## Results for crystals that contain titanium: density of states near the Fermi level, maximum atomic spin moment, degree of spin polarisation near the Fermi level and Fermi velocity

The 6 crystals that contain titanium in the table below were calculated with LAK in VASP, and for each we give the density of states near the Fermi level, maximum atomic spin moment, degree of spin polarisation near the Fermi level and Fermi velocity. All structures were taken from an earlier relaxation with PBE.

```
crystal,structure,DOS within 0.2 eV of the Fermi level (states/eV per atom),max. spin moment of an atom (μB),degree of spin polarisation (%),mean Fermi velocity (×10⁵ m/s)
TiAlCoIr,P4mm,0.32,1.4,86.8,3.95
TiCo,CsCl type,0.54,1.5,70.9,4.32
KTiTeO,Pmm2,0.18,0.9,52.6,2.11
TiAlCoNi,P4mm,0.40,1.4,32.3,4.49
TiAlNiCu,P4mm,0.57,0.6,18.8,4.23
TiAu,Pmma,0.71,0.9,7.0,3.69
```

Broadly, where the density of states near the Fermi level is higher, the degree of spin polarisation near the Fermi level is lower. One exception is given by TiAlCoIr and KTiTeO: the density of states near the Fermi level is higher for TiAlCoIr (0.32 states/eV per atom) than for KTiTeO (0.18 states/eV per atom), while the degree of spin polarisation near the Fermi level is higher for TiAlCoIr (86.8 %) than for KTiTeO (52.6 %). TiAu has the highest density of states near the Fermi level in the table, at 0.71 states/eV per atom, and KTiTeO has the lowest density of states near the Fermi level, at 0.18 states/eV per atom.